Volume per atom, Debye temperature, density and maximum zone-centre phonon frequency without LO shift of crystals that contain tantalum

We worked through 9 crystals that contain tantalum in UPET 0.3.1, computing the volume per atom, Debye temperature, density and maximum zone-centre phonon frequency without LO shift of each with PET-OMat-S, and the results went into the table below.

| crystal | structure | volume per atom (Å³) | elastic Debye temperature (K) | density (g/cm³) | max. phonon at Γ, no LO shift (cm⁻¹) |
|---|---|---|---|---|---|
| Ta2W2CN3 | Imm2 | 10.7 | 556.82 | 15.1 | 680.36 |
| TaAlCoIr | P4mm | 14.0 | 362.45 | 13.7 | 343.99 |
| Ta4WN5 | P-6m2 | 10.9 | 550.98 | 15.0 | 607.32 |
| Hf5TaN6 | P2/m | 11.5 | 441.98 | 13.9 | 530.89 |
| TaAlCoRu | Pmmm | 14.1 | 385.25 | 10.8 | 351.79 |
| TaCo2Ni | Pmm2 | 12.5 | 364.59 | 11.9 | 256.75 |
| Ta2Nb2CrN5 | P-6m2 | 10.6 | 618.72 | 10.5 | 653.56 |
| Ta3MoN2 | P3m1 | 13.3 | 307.90 | 13.9 | 548.96 |
| HfTaNbVO8 | Cmm2 | 12.2 | 497.69 | 7.2 | 786.46 |

There was a rough trend the other way round: a larger volume per atom tended to come with a lower Debye temperature. TaAlCoRu and Ta3MoN2 were among the cases that broke the trend. With 14.1 Å³, TaAlCoRu had a volume per atom that was larger than the 13.3 Å³ of Ta3MoN2, and still its Debye temperature of 385.25 K was higher than the 307.90 K of Ta3MoN2. The highest Debye temperature in the table belonged to Ta2Nb2CrN5 (618.72 K), and the lowest Debye temperature belonged to Ta3MoN2 (307.90 K). Averaged over the 3 crystals that contain cobalt, the Debye temperature came to 370.76 K, and over the rest to 495.68 K.